The values of density and mean nearest-neighbour distance below were calculated, not measured. They cover 17 crystals of three elements and were obtained with PBE in VASP 6.6.1. The mean atomic mass is not a result of the calculations. It follows from the formula.

| crystal | density (g/cm³) | mean nearest-neighbour distance (Å) | mean atomic mass (u) |
|---|---|---|---|
| Al6P2C3 (R-3m) | 2.7 | 2.1097 | 23.62 |
| SrMg2P2 (P-3m1) | 2.8 | 2.7151 | 39.64 |
| ScBN2 (Pmmn) | 3.6 | 1.6597 | 20.95 |
| RbLi2I3 (Immm) | 3.7 | 2.9956 | 80.01 |
| MgFeB4 (P6/mmm) | 4.0 | 1.9533 | 20.57 |
| TiSiN (I4_1md) | 4.4 | 1.9537 | 29.99 |
| TiVSi2 (P2_1/m) | 4.6 | 2.4506 | 38.74 |
| ScBSe3 (I-4m2) | 4.7 | 2.3269 | 58.54 |
| Zr3HfS8 (P-4m2) | 4.7 | 2.5480 | 59.05 |
| AlGa2N3 (Cm) | 5.1 | 1.9285 | 34.74 |
| Cd3AsP (Cmme) | 5.7 | 2.7250 | 88.63 |
| Pb5Te4S (R3m) | 5.9 | 3.0168 | 157.85 |
| PbTiO3 (R32) | 7.2 | 2.0661 | 60.61 |
| YIn3N4 (Cmmm) | 7.5 | 2.3517 | 61.17 |
| Pb4TeSe3 (Pm-3m) | 7.9 | 3.1594 | 149.16 |
| IrWO5 (Amm2) | 8.1 | 1.9067 | 65.15 |
| AlAuN2 (R3m) | 8.3 | 1.9649 | 62.99 |

The density ranges from 2.7 g/cm³ for Al6P2C3 to 8.3 g/cm³ for AlAuN2. As a tendency, a higher mean atomic mass goes with a higher density.

The tendency does not hold for RbLi2I3 and AlGa2N3. RbLi2I3 has a higher mean atomic mass (80.01 u vs. 34.74 u). Its density is nonetheless lower (3.7 g/cm³ vs. 5.1 g/cm³). Density equals mean atomic mass divided by volume per atom. For RbLi2I3 the volume per atom is 36.4 Å³. For AlGa2N3 it is 11.4 Å³. This difference makes RbLi2I3 less dense than AlGa2N3, even with its heavier atoms. For the 3 crystals that contain lead, the mean density is 7.0 g/cm³. For the rest it is 5.0 g/cm³.